# Computed defect formation energy and maximum shift of a host atom of point defects in crystals that contain nitrogen

Below are the defect formation energy and maximum shift of a host atom of 16 point defects in crystals that contain nitrogen, all calculated with SevenNet-0 using SevenNet 0.13.0.

| crystal | crystal structure | defect | defect formation energy (eV) | max. shift of a host atom (Å) |
|---|---|---|---|---|
| Si2GeN4 | Imma | Si-on-N antisite (next to 1 Ge and 3 Si), cell of 28 atoms | 6.81 | 0.466 |
| HfSi4GeN8 | I-4 | Ge interstitial, cell of 29 atoms | 4.74 | 1.148 |
| Al2Ga3N5 | Cm | N vacancy (site 3 of 5), cell of 29 atoms | 4.55 | 0.163 |
| Ta2NbN3 | P-6m2 | N vacancy (next to 3 Nb and 3 Ta), cell of 23 atoms | 3.42 | 0.045 |
| NaLiAsPN4 | I-4 | Li vacancy, cell of 31 atoms | 3.23 | 0.110 |
| AlGa3In4N8 | Cm | Cu interstitial, cell of 33 atoms | 2.69 | 0.698 |
| ZrN | I4/mmm | Zr vacancy, −3% biaxial strain in the (001) plane, cell of 31 atoms | 2.58 | 0.125 |
| WMoN2 | Pmc2_1 | N vacancy (next to 2 Mo and 4 W), cell of 31 atoms | 1.73 | 0.056 |
| NbN | WC type | B interstitial, cell of 37 atoms | 1.68 | 0.118 |
| Li16Nb2N8O | R-3 | N interstitial, cell of 28 atoms | 1.37 | 0.630 |
| YScAl4N6 | Cm | Li interstitial, cell of 37 atoms | 1.31 | 0.209 |
| AlIn5N6 | R3 | N vacancy (site 4 of 4), cell of 23 atoms | 1.12 | 0.148 |
| Fe3N | P6_322 | N vacancy, cell of 23 atoms | 1.02 | 0.071 |
| TaNbVN3 | P-6 | V-on-Ta antisite, cell of 36 atoms | 0.34 | 0.155 |
| YN | zinc blende | N vacancy, cell of 31 atoms | 0.34 | 0.174 |
| GaInAsN | P3m1 | N vacancy, cell of 35 atoms | 0.30 | 0.383 |

At the top of the maximum shift of a host atom range is the Ge interstitial in HfSi4GeN8 with 1.148 Å, and at the bottom is the N vacancy in Ta2NbN3 with 0.045 Å. Across the table, the maximum shift of a host atom and the defect formation energy vary without a clear pattern between them. I treat the defects as neutral and give their energies for atoms exchanged with the pure elements.